Data set of density of states near the Fermi level and substitution energy for point defects in crystals that contain bismuth

For 11 point defects in crystals that contain bismuth, the table reports the density of states near the Fermi level and substitution energy. These are calculated values: GPAW was used with r2SCAN throughout.

\begin{tabular}{lrrrr}
\hline
crystal & crystal structure & defect & DOS within 0.4 eV of the Fermi level (states/eV per atom) & substitution energy (eV) \\
\hline
Ga2InBi2Sb & P3m1 & Si-doped, cell of 24 atoms & 0.14 & 1.2 \\
GaBi & zinc blende & S-doped, cell of 32 atoms & 0.15 & -0.3 \\
TaBiSN2 & P-6m2 & Pb-doped, cell of 30 atoms & 0.17 & -0.1 \\
In3Bi3S8 & R-3m & Pb-doped, cell of 28 atoms & 0.19 & -0.3 \\
LiBi & P4/mmm & Sb-doped, cell of 32 atoms & 0.33 & -0.1 \\
PtBiTe & P2\_13 & Br-doped, cell of 24 atoms & 0.41 & 0.3 \\
AuSnBi & P3m1 & Sb-doped, cell of 27 atoms & 0.50 & 0.0 \\
Bi2SbSe3 & P-3m1 & Ge-doped, cell of 24 atoms & 0.52 & 0.0 \\
Rh2Bi & antifluorite & Ge-doped, cell of 24 atoms & 0.54 & -1.2 \\
RuBiO3 & R3c & Pb-doped, cell of 30 atoms & 0.65 & -0.3 \\
Nb6BiSb & Pm-3 & Sn-doped, cell of 32 atoms & 0.73 & 0.5 \\
\hline
\end{tabular}

The highest substitution energy in the table belongs to Si-doped Ga2InBi2Sb, at 1.2 eV. The lowest belongs to Ge-doped Rh2Bi, at -1.2 eV. Knowing the density of states near the Fermi level of a crystal in this set does not tell you much about its substitution energy. Averaged over the 3 crystals that contain antimony, the substitution energy is 0.6 eV. For the remaining crystals the mean is -0.2 eV. Defect energies are given for neutral defects, with atoms exchanged with the pure elements.